# Calculated band gaps of crystals that contain aluminium

Using PySCF with revPBE, I obtained band gaps for 14 crystals that contain aluminium. These are listed in the table. I took the crystal structures from a previous relaxation with PBEsol. Unlike the other values, the mean atomic mass follows from the formula alone.

```
crystal       structure  band gap (eV)  mean atomic mass (u)
ScAl3N4            P3m1          3.122                    23
GaAl3N4            P3m1          3.447                    26
Sc5AlN6           P-6m2          0.838                    28
AlGaO3               Cm          3.252                    29
NbAlO4            P-4m2          2.200                    31
AlGa2BP4             Pm          0.786                    38
GaAlP2           Pmc2_1          1.544                    40
Al3As2P            P3m1          1.554                    44
Al4SbAs2P            Pm          0.997                    51
Al5InAs6             Cm          1.610                    58
GaAlAs2             R3m          0.889                    62
LaAl2       cubic Laves          0.000                    64
AlGaIn2Sb4        P-4m2          0.173                   102
Al2GaBi3           P3m1          0.000                   125
```

On the whole, a larger band gap goes with a lower mean atomic mass in this table. An exception is Al5InAs6: its band gap (1.610 eV) is larger than that of Sc5AlN6 (0.838 eV), yet its mean atomic mass (58 u) is higher than that of Sc5AlN6 (28 u). The band gaps here are from revPBE, which usually gives smaller values than measurement. Calculations of this kind say nothing about whether each of these crystals can be made, and some exist only on paper.